Crystals of the Cu3Au type: maximum zone-centre phonon frequency without LO shift, density and lattice parameter a

Calculated with PET-MAD-S 1.6 in UPET: maximum zone-centre phonon frequency without LO shift, density and lattice parameter a for 13 crystals of the Cu3Au type. The mean atomic mass is fixed by the formula and is not a result of the runs.

| crystal | max. phonon at Γ, no LO shift (cm⁻¹) | density (g/cm³) | a (Å) | mean atomic mass (u) |
|---|---|---|---|---|
| Ni3Si | 327 | 8.1 | 3.465 | 51.04 |
| RhRu3 | 173 | 12.4 | 3.787 | 101.53 |
| Pd3Pt | 220 | 14.2 | 3.914 | 128.59 |
| LiAl3 | 395 | 2.3 | 4.000 | 21.97 |
| NbW3 | 258 | 16.0 | 4.057 | 161.11 |
| ScAl3 | 336 | 3.0 | 4.098 | 31.48 |
| TaAg3 | 157 | 12.2 | 4.099 | 126.14 |
| LaPd3 | 149 | 10.3 | 4.198 | 114.54 |
| YAl3 | 289 | 3.7 | 4.250 | 42.46 |
| YSn3 | 142 | 7.1 | 4.699 | 111.26 |
| SrSn3 | 146 | 6.4 | 4.853 | 110.94 |
| YPb3 | 114 | 10.2 | 4.865 | 177.63 |
| BaSn3 | 130 | 6.7 | 4.974 | 123.37 |

- Of all entries, LiAl3 has the highest maximum zone-centre phonon frequency without LO shift, 395 cm⁻¹, and YPb3 the lowest maximum zone-centre phonon frequency without LO shift, 114 cm⁻¹.
- Crystals with a larger lattice parameter a mostly have a lower maximum zone-centre phonon frequency without LO shift, with some exceptions.
- ScAl3 and RhRu3 go against this: ScAl3 has the larger lattice parameter a (4.098 Å against 3.787 Å) but the higher maximum zone-centre phonon frequency without LO shift (336 cm⁻¹ against 173 cm⁻¹).
- LiAl3 is another exception: its lattice parameter a is larger than that of Ni3Si (4.000 Å against 3.465 Å), yet its maximum zone-centre phonon frequency without LO shift is higher (395 cm⁻¹ against 327 cm⁻¹).
- With lattice parameter a at 4.098 Å for ScAl3 and 4.099 Å for TaAg3, maximum zone-centre phonon frequency without LO shift still separates them: 336 cm⁻¹ and 157 cm⁻¹.
- For the 3 crystals that contain aluminium, mean maximum zone-centre phonon frequency without LO shift is 340 cm⁻¹. For all others it is 182 cm⁻¹.